# Table of electron affinity, band gap and ionisation energy for films that contain silicon

Each row of the table is one of 7 films that contain silicon. The columns give electron affinity, band gap and ionisation energy, calculated with r2SCAN+rVV10 and the program VASP 6.6.1. The crystal structures were relaxed beforehand with r2SCAN.

```json
[
  {"crystal": "SiO2(0001)", "crystal structure": "P3_221", "film": "7.3 Å", "electron affinity (eV)": 4.49, "band gap (eV)": 4.279, "ionisation energy (eV)": 8.77},
  {"crystal": "SnSiO4(010)", "crystal structure": "P2_12_12", "film": "9.8 Å", "electron affinity (eV)": 4.93, "band gap (eV)": 2.470, "ionisation energy (eV)": 7.40},
  {"crystal": "MgSiAs2(110)", "crystal structure": "I-42d", "film": "10.5 Å", "electron affinity (eV)": 4.27, "band gap (eV)": 1.153, "ionisation energy (eV)": 5.42},
  {"crystal": "SiGe(110)", "crystal structure": "zinc blende", "film": "3.9 Å, H-capped", "electron affinity (eV)": 2.74, "band gap (eV)": 2.413, "ionisation energy (eV)": 5.16},
  {"crystal": "SiGeSn(11-20)", "crystal structure": "P3m1", "film": "4.2 Å, H-capped", "electron affinity (eV)": 2.93, "band gap (eV)": 2.156, "ionisation energy (eV)": 5.08},
  {"crystal": "Si5Sn(010)", "crystal structure": "Imm2", "film": "5.9 Å, H-capped", "electron affinity (eV)": 3.15, "band gap (eV)": 1.315, "ionisation energy (eV)": 4.47},
  {"crystal": "MgSiN2(11-20)", "crystal structure": "R-3m", "film": "4.2 Å", "electron affinity (eV)": 3.31, "band gap (eV)": 0.830, "ionisation energy (eV)": 4.13}
]
```

The band gap ranges from 0.830 eV for MgSiN2(11-20) to 4.279 eV for SiO2(0001). So SiO2(0001) has the largest value, and MgSiN2(11-20) has the smallest. The band gap and the ionisation energy go roughly hand in hand here. A larger band gap generally comes with a higher ionisation energy. An exception to the trend: SiGeSn(11-20) has a larger band gap than MgSiAs2(110) (2.156 eV against 1.153 eV), but a lower ionisation energy (5.08 eV against 5.42 eV).